## Crystals of space group Pmmm that contain sulfur: lattice parameter a, density and formation energy

We ran MACE-MPA-0 in MACE on 13 crystals of space group Pmmm that contain sulfur. What came out is the lattice parameter a, density and formation energy you see in the table. One column doesn't come from the calculations: the mean atomic mass. You get that from the formula.

```
crystal      a (Å)  density (g/cm³)  mean atomic mass (u)  formation energy (eV/atom)
CaCuSO        3.67              3.8                    38                       −1.28
Sc2ZrAs2SeS   5.29              4.8                    63                       −1.27
Cd3Pb3Te5S    4.46              7.2                   136                       −0.32
MnGe3S4       3.77              4.3                    50                       −0.28
SrCuSO        3.91              4.5                    50                       −1.26
Sc2ZrAs2S2    5.23              4.4                    56                       −1.30
Pb8Se5S3      4.35              7.6                   134                       −0.56
MgSnS2        3.81              4.0                    52                       −0.85
MgCuSO        3.34              3.8                    34                       −0.81
Zn3Cd3Te5S    4.11              6.6                   100                       −0.26
Si2GeSnS8     3.49              3.4                    42                       −0.14
Cd3Ge3Te5S    4.22              6.3                   102                       −0.21
Cd4TeSe2S     4.06              6.6                    96                       −0.44
```

Which crystal has the largest lattice parameter a? That's Sc2ZrAs2SeS, at 5.29 Å. The smallest belongs to MgCuSO, at 3.34 Å. Put the lattice parameter a next to the mean atomic mass. Mostly, when one goes up, so does the other. Here's an exception. The lattice parameter a of Sc2ZrAs2SeS, 5.29 Å, is larger than the 4.35 Å of Pb8Se5S3. Even so, the mean atomic mass of Sc2ZrAs2SeS is lower: 63 u, where Pb8Se5S3 has 134 u. In the series MgCuSO 3.34 Å, CaCuSO 3.67 Å, SrCuSO 3.91 Å, only one element changes, going down the group. And the lattice parameter a climbs every step of the way.